Point defects in crystals that contain indium and their maximum gap near the Fermi level and maximum atomic spin moment

Here we collect the maximum gap near the Fermi level and maximum atomic spin moment of 9 point defects in crystals that contain indium. The values come from calculations with HSEsol, run in VASP 6.6.1. These calculations start from structures relaxed beforehand with PBEsol.

| crystal | crystal structure | defect | max. gap near the Fermi level (eV) | max. spin moment of an atom (μB) |
|---|---|---|---|---|
| InAs | wurtzite | O-doped, −2% biaxial strain in the (0001) plane, cell of 36 atoms | 0.3 | 0.0 |
| InTlTe5 | I-4 | Te vacancy (4-fold site), cell of 27 atoms | 0.5 | 0.0 |
| In3BiO6 | R3 | In vacancy (site 1 of 3), cell of 29 atoms | 0.6 | 0.1 |
| In2AsP | P3m1 | P vacancy, cell of 35 atoms | 0.7 | 0.0 |
| InCuO2 | P6_3/mmc | Cu vacancy, cell of 31 atoms | 1.4 | 0.2 |
| InGaZnO4 | R3m | In vacancy, cell of 27 atoms | 1.6 | 0.5 |
| InFe3O6 | R3 | Hg-doped, cell of 40 atoms | 2.3 | 4.2 |
| Al2GaInO6 | P-3m1 | Cd-doped, cell of 40 atoms | 2.8 | 0.3 |
| Sc2AlInO6 | R3 | Mg-doped, cell of 40 atoms | 5.2 | 0.1 |

Crystals with a larger maximum atomic spin moment mostly have a larger maximum gap near the Fermi level as well. The In vacancy in InGaZnO4 and Mg-doped Sc2AlInO6 break the pattern. The maximum atomic spin moment is 0.5 μB for the In vacancy in InGaZnO4 and 0.1 μB for Mg-doped Sc2AlInO6. The maximum gap near the Fermi level is 1.6 eV for the In vacancy in InGaZnO4 and 5.2 eV for Mg-doped Sc2AlInO6, so that of the In vacancy in InGaZnO4 is smaller.